Films that contain iron and their work function and maximum atomic spin moment

Below, the table shows the work function and maximum atomic spin moment of 13 films that contain iron, as we calculate them with PBEsol in VASP.

```
crystal         crystal structure                     film  work function (eV)  max. spin moment of an atom (μB)
FeNiPt2(110)                 Pmmm                    8.6 Å                 5.3                              3.09
Fe3CoNiPd(010)               Amm2                    5.5 Å                 4.8                              3.03
FePd(10-10)             NiAs type                    9.2 Å                 4.9                              3.02
AlFeCoNi(110)                   –   8 Å, Fe at the surface                 4.9                              2.89
FeCo(010)                    Imma                    7.9 Å                 4.9                              2.75
Fe5Ni(010)                   Cmmm                    3.9 Å                 5.0                              2.71
Fe5Co(010)                   Cmmm                    6.0 Å                 5.0                              2.63
FeNiB(010)                      –   8 Å, Fe at the surface                 4.0                              2.59
Fe3Si(110)                  Fm-3m                    5.9 Å                 4.9                              2.57
AlFe3(110)                  Fm-3m                    8.0 Å                 4.8                              2.40
FeCoRu(010)                     –   8 Å, Ru at the surface                 5.1                              2.34
Ta2Fe7(001)                     –  13 Å, Ta at the surface                 4.9                              2.33
FeNiB2(110)                  Amm2                    6.2 Å                 5.4                              0.88
```

FeNiPt2(110) has the largest maximum atomic spin moment in the table (3.09 μB), and FeNiB2(110) has the smallest maximum atomic spin moment (0.88 μB). Sorting the crystals by work function does not bring the maximum atomic spin moment into any clear order.